We calculated the density of states near the Fermi level and Fermi velocity of 16 crystals of three elements with revPBE, using FLEUR MaX-R8.1. The results are shown in the table below. The atomic positions and cell shapes come from an earlier relaxation with PBEsol. We should keep in mind that the mean atomic mass is not a calculated result. It is simply read off from the formula.

\begin{tabular}{lrrrr}
\hline
crystal & structure & mean atomic mass (u) & DOS within 0.2 eV of the Fermi level (states/eV per atom) & mean Fermi velocity (×10⁵ m/s) \\
\hline
NaLiO2 & P4/mmm & 15 & 2.05 & 1.2 \\
Co2NiRu & P4/mmm & 69 & 1.32 & 2.8 \\
AgRh2Ru & P3m1 & 104 & 1.34 & 3.0 \\
ZrTiC & R3m & 50 & 0.53 & 3.3 \\
Cu2IN & C2 & 67 & 0.68 & 3.3 \\
Zr2ZnPd & P4/mmm & 89 & 0.82 & 3.5 \\
CoNiMo2 & Pmmm & 77 & 0.77 & 3.5 \\
MnCuPt & P3m1 & 105 & 0.78 & 4.1 \\
NiPtSi & half-Heusler & 94 & 0.51 & 5.6 \\
NiPtSi & I-4m2 & 94 & 0.50 & 5.7 \\
TaNbMo2 & Cmm2 & 116 & 0.66 & 6.1 \\
TiTaRe2 & Pmmm & 150 & 0.49 & 6.1 \\
PdPtSi & I-4m2 & 110 & 0.42 & 6.9 \\
BeOs2Si & Heusler & 104 & 0.51 & 7.9 \\
Zn2NiPt & Pmmm & 96 & 0.26 & 8.1 \\
GaInSb2 & Cm & 107 & 0.40 & 9.0 \\
\hline
\end{tabular}

Among these crystals, the density of states near the Fermi level is highest for NaLiO2, where it reaches 2.05 states/eV per atom. It is lowest for Zn2NiPt, at 0.26 states/eV per atom. Comparing any two crystals in the table, the one with the higher Fermi velocity will usually have the lower density of states near the Fermi level. This is a general pattern rather than a rule without exceptions. One exception is given by MnCuPt and ZrTiC, with values of Fermi velocity of 4.1 ×10⁵ m/s and 3.3 ×10⁵ m/s and values of density of states near the Fermi level of 0.78 states/eV per atom and 0.53 states/eV per atom. Here the crystal with the higher Fermi velocity, MnCuPt, has the higher density of states near the Fermi level.